Density of states near the Fermi level and work function for a set of films with (311) faces

This table summarizes calculated values of density of states near the Fermi level and work function for 8 films with (311) faces. Each value comes from r2SCAN, as implemented in the unnamed code.

| crystal | crystal structure | film | DOS within 0.2 eV of the Fermi level (states/eV per atom) | work function (eV) |
|---|---|---|---|---|
| Ag(311) | fcc | 12.2 Å | 0.248 | 4.2 |
| Ni9Si16Sn2(311) | – | 15 Å, Sn at the surface | 0.179 | 4.4 |
| Ni9Si16Ge2(311) | – | 15 Å, Ge at the surface | 0.183 | 4.8 |
| Al2Ni9Si16(311) | – | 15 Å, Al at the surface | 0.299 | 4.8 |
| NiSi2(311) | fluorite | 4.9 Å | 0.403 | 4.9 |
| Pd(311) | fcc | 8.2 Å | 1.980 | 5.0 |
| Ir(311) | fcc | 13.9 Å | 1.075 | 5.3 |
| Pt(311) | fcc | 3.5 Å | 1.772 | 5.4 |

Of all entries, Pt(311) shows the largest work function and Ag(311) the smallest. Crystals with a larger work function tend to have a higher density of states near the Fermi level as well. Among the departures from this tendency is Ni9Si16Sn2(311). Its work function of 4.4 eV exceeds the 4.2 eV of Ag(311), whereas its density of states near the Fermi level (0.179 states/eV per atom) is lower than the 0.248 states/eV per atom found for Ag(311).